This table gives calculated values of surface energy and mean nearest-neighbour distance for 15 films that contain oxygen. The calculations were done with SevenNet-l3i5 in SevenNet.

| crystal | crystal structure | film | surface energy (J/m²) | mean nearest-neighbour distance (Å) |
|---|---|---|---|---|
| BaO(110) | rock salt | 9.9 Å | 0.789 | 2.64 |
| TiSiO4(100) | Pmn2_1 | 7.1 Å | 1.588 | 1.74 |
| HfO2(001) | P2_1/c | 10.6 Å | 1.324 | 2.00 |
| MgO(10-10) | wurtzite | 5.7 Å | 1.192 | 1.91 |
| Zr2CO(110) | P4/mmm | 6.9 Å | 1.197 | 2.28 |
| BaSrO2(110) | P4/mmm | 13.6 Å | 0.323 | 2.62 |
| Al2O3(11-20) | R-3 | 7.2 Å | 1.608 | 1.82 |
| LaAgO2(11-20) | R-3m | 7.6 Å | 0.598 | 2.11 |
| TiO2(110) | I4_1/amd | 4.0 Å | 1.365 | 1.84 |
| MgTiO3(0001) | R-3 | 14.0 Å | 1.593 | 1.88 |
| Sr2CrO4(001) | I4/mmm | 18.8 Å | 0.539 | 2.12 |
| La2TeO2(101) | I4/mmm | 11.8 Å | 0.651 | 2.54 |
| CdSnO3(001) | C2/m | 7.0 Å | 0.836 | 2.07 |
| SrHfO3(001) | Pnma | 5.7 Å | 1.074 | 2.09 |
| Sr2ZrTiO6(100) | I4/m | 11.2 Å | 0.925 | 2.06 |

The highest surface energy in this table is that of Al2O3(11-20), 1.608 J/m², while the lowest is that of BaSrO2(110), 0.323 J/m². There is a tendency here: the larger the mean nearest-neighbour distance, the lower the surface energy. It does not hold for every pair. Compared with CdSnO3(001), Zr2CO(110) has the larger mean nearest-neighbour distance (2.28 Å against 2.07 Å), yet its surface energy of 1.197 J/m² is higher than the 0.836 J/m² of CdSnO3(001). BaO(110) and Sr2CrO4(001) form another exception: BaO(110) has the larger mean nearest-neighbour distance (2.64 Å against 2.12 Å), yet its surface energy of 0.789 J/m² is higher than that of Sr2CrO4(001), which is 0.539 J/m². Sr2CrO4(001) and SrHfO3(001) have nearly the same mean nearest-neighbour distance (2.12 Å and 2.09 Å), but their surface energy differs clearly: 0.539 J/m² against 1.074 J/m².